### Density, band gap and volume per atom in crystals of three elements

I calculated the density, band gap and volume per atom of 9 crystals of three elements with BLYP, using SIESTA 5.4.2, and the table lists the results.

\begin{tabular}{lrrrr}
\hline
crystal & structure & density (g/cm³) & band gap (eV) & volume per atom (Å³) \\
\hline
TaW3N4 & Amm2 & 14.998 & 0.0 & 10.912 \\
TiTaO4 & Cmmm & 6.902 & 0.0 & 11.741 \\
CoAgO2 & P4/mmm & 6.907 & 0.0 & 11.948 \\
GaInO3 & R-3 & 6.324 & 1.0 & 12.211 \\
AgNbO3 & R3c & 6.266 & 2.2 & 13.184 \\
CaHfO3 & cubic perovskite & 6.239 & 3.6 & 14.190 \\
Ta4NiPt & I422 & 15.573 & 0.0 & 17.373 \\
Zr2InNi2 & P4/mbm & 7.680 & 0.0 & 17.932 \\
Zr2InAu2 & P4/mbm & 10.489 & 0.0 & 21.886 \\
\hline
\end{tabular}

The largest volume per atom in the table belongs to Zr2InAu2 (21.886 Å³), the smallest to TaW3N4 (10.912 Å³). Between volume per atom and density there is no evident link in these data.

I compute density as mean atomic mass over volume per atom. For mass in u and volume in Å³, a factor of 1.6605 converts the result to g/cm³. A mean volume per atom of 12.655 Å³ for the 5 crystals that contain oxygen stands against a mean of 17.026 Å³ for all others.

Measured band gaps are usually larger than those calculated with BLYP.